### Elastic constant C11 and effective hole mass in crystals of space group R3m

The elastic constant C11 and effective hole mass of 8 crystals of space group R3m follow. They were calculated with SIESTA, using PBE.

```json
[
  {"crystal": "AlGaSbP", "C11 (GPa)": 116.23, "hole mass (mₑ)": 0.133},
  {"crystal": "Zn4CdSe4S", "C11 (GPa)": 88.69, "hole mass (mₑ)": 0.349},
  {"crystal": "KNbS3", "C11 (GPa)": 82.69, "hole mass (mₑ)": 0.654},
  {"crystal": "Al2SbAs", "C11 (GPa)": 105.56, "hole mass (mₑ)": 0.188},
  {"crystal": "MgZnSe2", "C11 (GPa)": 86.47, "hole mass (mₑ)": 0.338},
  {"crystal": "GeSnN2", "C11 (GPa)": 200.59, "hole mass (mₑ)": 1.044},
  {"crystal": "B2PN", "C11 (GPa)": 414.81, "hole mass (mₑ)": 0.305},
  {"crystal": "Al2AsP", "C11 (GPa)": 138.52, "hole mass (mₑ)": 0.273}
]
```

The effective hole mass does not predict the elastic constant C11 here. No clear tendency is visible. B2PN has the highest elastic constant C11 in the table, 414.81 GPa. KNbS3 has the lowest elastic constant C11, 82.69 GPa.